Crystals of space group P6_3/mmc that contain oxygen compared by mean nearest-neighbour distances

For 10 crystals of space group P6_3/mmc that contain oxygen, we calculated mean nearest-neighbour distances with PET-MAD-S 1.6+D3(BJ), using UPET. The results are given in the following table. Note on the table: the mean atomic mass follows from the formula and is not an output of the calculations.

```json
[
  {"crystal": "LiO", "mean nearest-neighbour distance (Å)": 1.7704, "mean atomic mass (u)": 11},
  {"crystal": "LiGaO2", "mean nearest-neighbour distance (Å)": 1.8163, "mean atomic mass (u)": 27},
  {"crystal": "GaCuO2", "mean nearest-neighbour distance (Å)": 1.8812, "mean atomic mass (u)": 41},
  {"crystal": "InCuO2", "mean nearest-neighbour distance (Å)": 1.9130, "mean atomic mass (u)": 53},
  {"crystal": "AlInO3", "mean nearest-neighbour distance (Å)": 1.9330, "mean atomic mass (u)": 38},
  {"crystal": "MgO", "mean nearest-neighbour distance (Å)": 2.0025, "mean atomic mass (u)": 20},
  {"crystal": "GaAgO2", "mean nearest-neighbour distance (Å)": 2.0141, "mean atomic mass (u)": 52},
  {"crystal": "WO2", "mean nearest-neighbour distance (Å)": 2.0423, "mean atomic mass (u)": 72},
  {"crystal": "GaInO2", "mean nearest-neighbour distance (Å)": 2.0585, "mean atomic mass (u)": 54},
  {"crystal": "Ba3BPO3", "mean nearest-neighbour distance (Å)": 2.1401, "mean atomic mass (u)": 63}
]
```

Of all entries, LiO shows the smallest mean nearest-neighbour distance, 1.7704 Å, and Ba3BPO3 the largest, 2.1401 Å. The mean nearest-neighbour distance and the mean atomic mass tend to rise together: a larger mean nearest-neighbour distance usually comes with a higher mean atomic mass. An exception is found in MgO and GaCuO2. The mean nearest-neighbour distance is 2.0025 Å for MgO and 1.8812 Å for GaCuO2, so MgO has the larger mean nearest-neighbour distance, while its mean atomic mass, 20 u, is lower than that of GaCuO2, 41 u. MgO and GaAgO2 have nearly the same mean nearest-neighbour distance (2.0025 Å and 2.0141 Å), but their mean atomic mass differs clearly: 20 u against 52 u.